**Films with (100) faces and their electron affinity, surface energy and ionisation energy**

The electron affinity, surface energy and ionisation energy given here for 9 films with (100) faces are calculated values, obtained with LDA in GPAW 26.7.0.

\begin{tabular}{lrrrrr}
\hline
crystal & crystal structure & film & electron affinity (eV) & surface energy (J/m²) & ionisation energy (eV) \\
\hline
Li2LuCl5(100) & I4/m & 12.1 Å & 4.246 & 0.54 & 7.4 \\
NaAg2SbS4(100) & I-42m & 6.1 Å & 4.112 & 0.42 & 5.4 \\
GaInSb2(100) & Pmn2\_1 & 4.4 Å & 3.992 & 0.46 & 5.2 \\
Ag2HgSiTe4(100) & I-42m & 6.2 Å & 4.329 & 0.48 & 5.2 \\
In3As2P(100) & C2 & 6.3 Å & 4.860 & 0.75 & 5.1 \\
ZnHg4Te5(100) & Imm2 & 6.7 Å & 4.174 & 0.31 & 5.1 \\
Si2GeC(100) & Pmn2\_1 & 6.7 Å & 4.722 & 1.36 & 5.0 \\
Mg3Zn2O5(100) & C2/m & 12.8 Å & 4.200 & 2.83 & 4.3 \\
TiBrCl(100) & P4/nmm & 11.0 Å & 3.995 & 0.34 & 4.1 \\
\hline
\end{tabular}

As a rule, crystals whose surface energy is higher also have a larger electron affinity. An exception is formed by GaInSb2(100) and ZnHg4Te5(100): GaInSb2(100) has the higher surface energy (0.46 J/m² against 0.31 J/m²), yet its electron affinity is smaller (3.992 eV against 4.174 eV). Likewise, Mg3Zn2O5(100) is found to have a higher surface energy than Ag2HgSiTe4(100), 2.83 J/m² as opposed to 0.48 J/m², while its electron affinity is nevertheless smaller, with 4.200 eV for Mg3Zn2O5(100) and 4.329 eV for Ag2HgSiTe4(100). The largest electron affinity in the table is found for In3As2P(100) (4.860 eV), the smallest for GaInSb2(100) (3.992 eV).